In this section we turn to 13 crystals of space group Cm, whose mean nearest-neighbour distance, Debye temperature and Young's modulus were calculated with MACE-MPA-0 using MACE 0.3.16 and are set out in the table below.

| crystal | mean nearest-neighbour distance (Å) | elastic Debye temperature (K) | Young's modulus (GPa) |
|---|---|---|---|
| Si5Ge2C3 | 2.00 | 540 | 153 |
| Ni3Ag2Sn2 | 2.55 | 220 | 68 |
| Ga3InAs4 | 2.51 | 259 | 69 |
| Mg2Zn2CdCuO6 | 2.01 | 368 | 88 |
| La4TeS3O4 | 2.35 | 295 | 89 |
| Ba3SrI4O2 | 2.90 | 136 | 23 |
| GaIn5AsN5 | 2.15 | 321 | 104 |
| Si2Ge4Sn3C | 2.36 | 270 | 72 |
| TaNbC2 | 2.26 | 419 | 232 |
| VW2Si4Ge2 | 2.58 | 566 | 372 |
| MgZn4CdO6 | 2.01 | 364 | 95 |
| Hg3SeS2 | 2.62 | 149 | 37 |
| Mg5ZnAl3GaO12 | 1.95 | 543 | 128 |

Comparing the Debye temperature with the mean nearest-neighbour distance, one finds that a higher Debye temperature goes with a smaller mean nearest-neighbour distance in most of the table. The tendency does not hold everywhere. Compared with GaIn5AsN5, VW2Si4Ge2 has the higher Debye temperature (566 K against 321 K) but a mean nearest-neighbour distance that is larger, 2.58 Å against 2.15 Å.